## Table of density of states near the Fermi level and mean nearest-neighbour distance for crystals of space group Cmm2

We calculated the density of states near the Fermi level and mean nearest-neighbour distance of 12 crystals of space group Cmm2. The method was PBEsol, and the program was VASP. The results are in the table. The mean atomic mass came from the formula alone, not from the calculations.

```
crystal    mean atomic mass (u)  DOS within 0.2 eV of the Fermi level (states/eV per atom)  mean nearest-neighbour distance (Å)
Mn3Fe5                       56                                                       1.28                               2.3890
TiTaW2                      149                                                       1.12                               2.7174
Pd5Pt3                      140                                                       1.95                               2.7429
Cr5W3                       101                                                       0.70                               2.4623
Ta2NbW3                     168                                                       0.73                               2.7407
NbW2MoC4                     76                                                       0.36                               2.1848
Ni5Ir3                      109                                                       1.62                               2.4899
TiTaMo2                     105                                                       1.09                               2.6813
TaW                         182                                                       0.72                               2.7395
WMo                         140                                                       0.55                               2.7140
TaWMo2                      139                                                       0.43                               2.7083
Ti2NbMoC4                    42                                                       0.78                               2.1715
```

The mean nearest-neighbour distance ranged from 2.1715 Å for Ti2NbMoC4 to 2.7429 Å for Pd5Pt3. A larger mean nearest-neighbour distance generally went with a higher mean atomic mass. This was a tendency, not a strict rule. An exception appeared with Pd5Pt3. Its mean nearest-neighbour distance of 2.7429 Å exceeded the 2.7395 Å of TaW. Its mean atomic mass of 140 u was nonetheless lower than that of TaW, which was 182 u.